## Mean nearest-neighbour distance, elastic constant C12 and Young's modulus of crystals of space group I4/mmm

Let's look at 9 crystals of space group I4/mmm. We use UPET with PET-OMat-S to calculate their mean nearest-neighbour distance, elastic constant C12 and Young's modulus, and the table sums them up.

| crystal | mean nearest-neighbour distance (Å) | C12 (GPa) | Young's modulus (GPa) |
|---|---|---|---|
| Ga2Fe9Ge | 2.4755 | -6 | 119.1 |
| Al2CoCu | 2.4903 | 55 | 173.2 |
| AlCu8 | 2.5658 | 68 | 132.5 |
| LuPd2 | 2.8857 | 107 | 69.0 |
| ZrPd7As2 | 2.6176 | 112 | 104.3 |
| Ni2Mo3Si10 | 2.4174 | 117 | 242.2 |
| YGa2Ni2C | 2.1976 | 126 | 97.3 |
| Hf2TiC3 | 2.2247 | 140 | 399.8 |
| Mg2FeNi4RhC2 | 2.0679 | 157 | 212.7 |

Elastic constant C12 and mean nearest-neighbour distance tend to pull in opposite directions here: a higher elastic constant C12 usually comes with a smaller mean nearest-neighbour distance. Not every pair follows it. LuPd2 has an elastic constant C12 of 107 GPa and Ga2Fe9Ge one of -6 GPa, but the mean nearest-neighbour distance of LuPd2 is 2.8857 Å, which is larger than the 2.4755 Å of Ga2Fe9Ge. If we scan the mean nearest-neighbour distance column, LuPd2 comes out on top and Mg2FeNi4RhC2 ends up at the bottom.